The table lists the shear modulus and volume per atom of 9 crystals that contain niobium, calculated with PET-MAD-S 1.6 in UPET. Mean atomic masses follow directly from the formulas and are not calculation results.

```
crystal	structure	mean atomic mass (u)	shear modulus (GPa)	volume per atom (Å³)
Nb3Te4	P6_3/m	112.73	30.30	26.51
NbMoN2	Cm	54.22	183.18	10.44
Hf3Nb5C7N	Amm2	68.63	173.31	11.60
NbMo3N4	P-6m2	54.60	164.63	10.24
TaNbGeSe	P1	106.36	95.50	17.54
NbMo2N3	P-6m2	54.47	180.89	10.28
Nb6AlAu	Pm-3	97.67	48.94	17.67
TaNbCN	P3	74.97	158.59	11.85
TaNb3Si3Ge	Pm	77.07	69.23	16.35
```

NbMoN2 has the highest shear modulus (183.18 GPa) and Nb3Te4 the lowest shear modulus (30.30 GPa). In most cases, the higher the shear modulus, the lower the mean atomic mass.

Compared with NbMo3N4, Hf3Nb5C7N has a higher shear modulus (173.31 GPa versus 164.63 GPa) and yet a higher mean atomic mass (68.63 u versus 54.60 u). For the 5 crystals that contain nitrogen, the mean shear modulus comes to 172.12 GPa. The other crystals average 60.99 GPa.

Calculations of this kind do not show whether all of these crystals can be made. Some of them exist only on paper.